## Survey of crystals of space group R-3m with respect to Poisson's ratio, entropy at 298 K and basal-plane thermal expansion coefficient at 300 K

Listed below are 11 crystals of space group R-3m together with their Poisson's ratio, entropy at 298 K and basal-plane thermal expansion coefficient at 300 K. Each value is the result of a PBEsol calculation performed in VASP.

| crystal | Poisson's ratio | entropy at 298 K (J/(K·mol of atoms)) | basal-plane thermal expansion coefficient at 300 K (×10⁻⁶/K) |
|---|---|---|---|
| GaAlN2 | 0.21 | 14.71 | 8.82 |
| LiRhO2 | 0.33 | 17.26 | 10.34 |
| Y2ScAlN4 | 0.25 | 17.96 | 9.84 |
| ZnGeN2 | 0.29 | 20.19 | 11.62 |
| Li3Al2 | 0.15 | 22.43 | 20.84 |
| CaHgO2 | 0.39 | 27.47 | 12.10 |
| KLaO2 | 0.27 | 28.76 | 9.32 |
| Mg2PI | 0.27 | 34.42 | 17.00 |
| RbScSe2 | 0.25 | 38.80 | 14.76 |
| CsBiSe2 | 0.27 | 48.91 | 17.98 |
| YTlTe2 | 0.25 | 49.54 | 14.97 |

No crystal in the table exceeds the Poisson's ratio of CaHgO2, which is 0.39, and none falls below that of Li3Al2, which is 0.15. For the crystals listed, the basal-plane thermal expansion coefficient at 300 K gives no reliable indication of the Poisson's ratio. The 3 crystals that contain oxygen have a mean Poisson's ratio of 0.33, compared with 0.24 for the remaining ones.